# Point defects in crystals that contain germanium: maximum gap near the Fermi level and distance to the site's neighbours

The maximum gap near the Fermi level and distance to the site's neighbours of 16 point defects in crystals that contain germanium are given in the table below. None of these values is measured: each was calculated with PBEsol in VASP.

| crystal | crystal structure | defect | max. gap near the Fermi level (eV) | mean distance to neighbours (Å) |
|---|---|---|---|---|
| GeSnTeSe | R3m | 14.3% I | 0.3 | 3.18 |
| GeSnSb4Te8 | – | Bi-doped, sheet, cell of 28 atoms | 0.4 | 3.07 |
| Si7Ge | Pmm2 | Sb-doped, cell of 32 atoms | 0.3 | 2.57 |
| BeCdGe2P4 | I-4 | Sn-doped, cell of 40 atoms | 0.9 | 2.52 |
| Si9Ge | R3m | P-doped, cell of 30 atoms | 0.4 | 2.37 |
| Si13Ge | Cm | 7.69% P | 0.3 | 2.32 |
| Si3Ge2 | R-3m | B-doped, cell of 30 atoms | 0.3 | 2.12 |
| Zr2TiGeO8 | Cm | 4.17% N | 2.0 | 2.10 |
| Si3GeO8 | Cmmm | Sb-doped, cell of 24 atoms | 1.9 | 2.04 |
| GeSn3O8 | Pmmm | Sb-doped, cell of 24 atoms | 0.3 | 2.04 |
| Si3Ge3N8 | P-6 | 6.25% O | 2.6 | 1.92 |
| Si2GeN4 | P2_1/m | Ga-doped, cell of 28 atoms | 3.4 | 1.88 |
| SiGeO4 | P-42_1m | 12.5% N | 2.3 | 1.87 |
| GeO2 | P4_12_12 | 12.5% Ga | 3.3 | 1.83 |
| Si5GeN8 | Pm | 6.25% C | 2.9 | 1.82 |
| Si2GeO6 | C2 | 12.5% B | 4.3 | 1.47 |

The distance to the site's neighbours is largest for GeSnTeSe with 14.3% I, at 3.18 Å, and smallest for Si2GeO6 with 12.5% B, at 1.47 Å. In most cases a larger distance to the site's neighbours goes with a smaller maximum gap near the Fermi level.

Sn-doped BeCdGe2P4 and Sb-doped GeSn3O8 are a case where the tendency fails, since Sn-doped BeCdGe2P4 has the larger distance to the site's neighbours (2.52 Å compared with 2.04 Å) but a maximum gap near the Fermi level that is larger (0.9 eV compared with 0.3 eV). The 3 crystals that contain tin have a mean distance to the site's neighbours of 2.76 Å, whereas the others have a mean of 2.06 Å. B-doped Si3Ge2 and Zr2TiGeO8 with 4.17% N have almost the same distance to the site's neighbours (2.12 Å and 2.10 Å), but their maximum gap near the Fermi level differs clearly, at 0.3 eV and 2.0 eV.